**Crystals of space group I-4m2: mean nearest-neighbour distance and basal-plane lattice thermal conductivity at 300 K**

We calculated mean nearest-neighbour distance and basal-plane lattice thermal conductivity at 300 K for 9 crystals of space group I-4m2 with PET-OMAD-S+D3(BJ), running UPET. The values follow. Mean atomic masses come from the formulas, not from the calculations.

| crystal | mean atomic mass (u) | mean nearest-neighbour distance (Å) | basal-plane lattice thermal conductivity at 300 K (W/(m K)) |
|---|---|---|---|
| ZnCd2Te3 | 112.17 | 2.69 | 4.5 |
| ZnCd2Se3 | 87.85 | 2.52 | 5.2 |
| Al2InSb2As | 81.20 | 2.58 | 9.8 |
| ZnCd2S3 | 64.40 | 2.41 | 10.6 |
| Al2InAs3 | 65.59 | 2.47 | 17.6 |
| TiGeO4 | 30.75 | 1.89 | 21.3 |
| Al2GaSb2As | 73.69 | 2.54 | 23.4 |
| Al2GaAs3 | 58.08 | 2.43 | 36.4 |
| Al2BAs3 | 48.26 | 2.28 | 46.8 |

Crystals with a higher mean atomic mass mostly have a larger mean nearest-neighbour distance as well. An exception is ZnCd2Se3. Its mean atomic mass, 87.85 u, is higher than that of Al2InSb2As, 81.20 u, but its mean nearest-neighbour distance, 2.52 Å, is smaller than the 2.58 Å of Al2InSb2As. ZnCd2Te3 has the largest mean nearest-neighbour distance in the table, 2.69 Å. The smallest belongs to TiGeO4, with 1.89 Å. For ZnCd2S3 2.41 Å, ZnCd2Se3 2.52 Å, ZnCd2Te3 2.69 Å, which differ only in one element from the same group, the mean nearest-neighbour distance rises steadily.